Mean nearest-neighbour distance and density of crystals that contain zinc

Below are 12 crystals that contain zinc. Their mean nearest-neighbour distance and density were calculated with r2SCAN+D3(BJ). The program was the unnamed code. The column with the mean atomic mass needs no calculation. The formula determines it.

```
crystal   structure  mean atomic mass (u)  mean nearest-neighbour distance (Å)  density (g/cm³)
ZnSe       wurtzite                  72.2                               2.4396            5.355
ZnBeTeSe       Ima2                  70.2                               2.3598            5.240
ZnBeTeSe      I-4m2                  70.2                               2.3640            5.235
ZnBeTeSe     P222_1                  70.2                               2.3693            5.245
ZnBeTeSe       Pmm2                  70.2                               2.3702            5.244
Zn6Se5S        P31m                  68.3                               2.3909            5.192
Zn2SeS           Cm                  60.4                               2.3510            4.832
Zn6SeS5        P31m                  52.6                               2.3302            4.420
ZnS        wurtzite                  48.7                               2.3217            4.195
ZnS          P6_3mc                  48.7                               2.3212            4.197
InGaZnO4        R3m                  44.8                               1.9756            6.446
MgZn2O3        P3m1                  33.8                               1.9632            4.809
```

ZnSe has the largest mean nearest-neighbour distance, with 2.4396 Å. MgZn2O3 has the smallest, with 1.9632 Å. The mean atomic mass and the mean nearest-neighbour distance tend to rise together. There may be exceptions. Not every pair follows the trend. For ZnBeTeSe (Ima2), the mean atomic mass is 70.2 u and the mean nearest-neighbour distance is 2.3598 Å. For Zn6Se5S, they are 68.3 u and 2.3909 Å. So ZnBeTeSe (Ima2) has the higher mean atomic mass but the smaller mean nearest-neighbour distance.